Electron affinity and band gap of sheets that contain germanium

Below are 9 sheets that contain germanium with their electron affinity and band gap, all computed with LDA using CP2K.

```
crystal   electron affinity (eV)  band gap (eV)
GeSnSe4                     5.65            0.2
GeSn3Se8                    5.59            0.4
Ge2Bi2S5                    5.20            0.6
GeSnPI                      4.40            1.0
GePbS2                      3.26            1.3
TiGeO3                      4.13            1.6
GeAsSe                      3.67            2.0
GeO                         3.49            2.1
GeSiC2                      2.70            2.3
```

The largest electron affinity belongs to GeSnSe4, at 5.65 eV, and the smallest electron affinity to GeSiC2, at 2.70 eV. Sorting by electron affinity roughly reverses the order by band gap, with smaller band gaps mostly among crystals of larger electron affinity. Not every pair fits. Although the electron affinity of GeAsSe is larger than that of GePbS2 (3.67 eV, 3.26 eV), its band gap, 2.0 eV, is larger than the 1.3 eV of GePbS2. Crystals that contain tin (3 in the table) average 5.21 eV in electron affinity, while the others average 3.74 eV.